# Results for crystals of space group C2/m that contain oxygen: transverse speed of sound, bulk modulus and minimum optical phonon frequency

For 8 crystals of space group C2/m that contain oxygen, the table gives the transverse speed of sound, bulk modulus and minimum optical phonon frequency. These are calculated values, obtained with CHGNet 0.3.0 in the chgnet package.

```
crystal    transverse speed of sound (km/s)  bulk modulus (GPa)  min. optical phonon at Γ (cm⁻¹)
HfV3O8                                  3.3                 215                           -126.7
Ti2TaNbO8                               2.7                 176                            -44.2
Ti2NbVO8                                3.7                 185                           -103.9
ZrTi2NbO8                               3.5                 169                            -83.8
HfTi2NbO8                               3.3                 176                            -29.6
Mn4ZnO8                                 2.3                  69                             38.4
Na2CoSnO4                               2.2                  74                            102.8
Li2TiCoO4                               2.6                  86                             74.8
```

The transverse speed of sound is highest for Ti2NbVO8, with 3.7 km/s, and lowest for Na2CoSnO4, with 2.2 km/s. The transverse speed of sound and the minimum optical phonon frequency tend to move in opposite directions, so a higher transverse speed of sound usually comes with a lower minimum optical phonon frequency. Compare ZrTi2NbO8 and HfV3O8. The transverse speed of sound is higher for ZrTi2NbO8 (3.5 km/s against 3.3 km/s), but the minimum optical phonon frequency of ZrTi2NbO8 is higher (-83.8 cm⁻¹ against -126.7 cm⁻¹), contrary to the trend. If we split the table, the 4 crystals that contain niobium come to a mean transverse speed of sound of 3.3 km/s, compared with 2.6 km/s for the remaining ones. A word on reading the phonon table: frequencies are imaginary wherever a negative number is shown, and that tells us the structure is unstable in this form.